For 8 crystals of space group P-6m2 that contain nitrogen, the table gives the volume per atom and density as calculated with PBE in VASP 6.6.1. Only the mean atomic mass comes from the formula. It is not an outcome of the calculations.

```
crystal  mean atomic mass (u)  volume per atom (Å³)  density (g/cm³)
Be2CN                      11                   7.8              2.3
B2N                        12                  10.4              1.9
Li4SiN                     12                  14.0              1.4
Sc2GaN2                    38                  14.1              4.4
Y2TaN3                     67                  15.4              7.2
Al3BN2                     20                  17.8              1.9
K3LuN2                     53                  19.5              4.5
Rb3N                       68                  51.8              2.2
```

With 51.8 Å³, Rb3N has the largest volume per atom of all, while the volume per atom of Be2CN, 7.8 Å³, is the smallest in the table. On the whole, a higher mean atomic mass goes with a larger volume per atom. The tendency does not hold for Sc2GaN2 and Al3BN2. Although Sc2GaN2 has a higher mean atomic mass (38 u, compared with 20 u), its volume per atom is smaller: 14.1 Å³ against 17.8 Å³. Although the mean atomic mass of Y2TaN3 (67 u) is close to that of Rb3N (68 u), their volumes per atom differ clearly, at 15.4 Å³ and 51.8 Å³.

As a rule, PBE overestimates volumes slightly, which makes the calculated densities slightly too low.